Below are outward shift of the neighbours and maximum shift of a host atom for 12 point defects in crystals that contain strontium, as obtained from calculations with PET-OMat-S in UPET 0.3.1.

```
crystal,crystal structure,defect,mean outward shift of neighbours (Å),max. shift of a host atom (Å)
SrZrN2,R-3m,"Zr vacancy, cell of 27 atoms",0.31,0.315
SrCaTi2O6,I-42m,"O vacancy (site 2 of 2), cell of 39 atoms",0.12,0.146
SrLaGaO4,Imm2,"Sr vacancy, −1.5% biaxial strain in the (100) plane, cell of 34 atoms",0.09,0.295
SrMg2N2,P-3m1,"N vacancy, cell of 29 atoms",0.06,0.112
BaSr2Hf3O9,P4/mmm,"Ba-on-Sr antisite, cell of 30 atoms",0.02,0.038
Sr2ZrHfO6,P4/mbm,"Zr-on-Hf antisite, cell of 40 atoms",0.01,0.022
SrCa,P4/mmm,"Ca vacancy, cell of 31 atoms",0.00,0.087
SrWO4,I4_1/a,"O vacancy, cell of 23 atoms",-0.03,0.594
Sr3Zn4Sb4,Immm,"Sr vacancy (17-fold site), cell of 32 atoms",-0.05,0.151
Sr2ScVO6,I4/m,"V-on-Sr antisite, cell of 30 atoms",-0.06,0.788
BaSrF4,P4/mmm,"Sr-on-Ba antisite, cell of 24 atoms",-0.09,0.089
SrCo2P2,I4/mmm,"Co vacancy, cell of 24 atoms",-0.17,0.178
```

The Zr vacancy in SrZrN2 has the largest outward shift of the neighbours, at 0.31 Å. The Co vacancy in SrCo2P2 has the smallest, at −0.17 Å. No clear relation between maximum shift of a host atom and outward shift of the neighbours is seen in this table.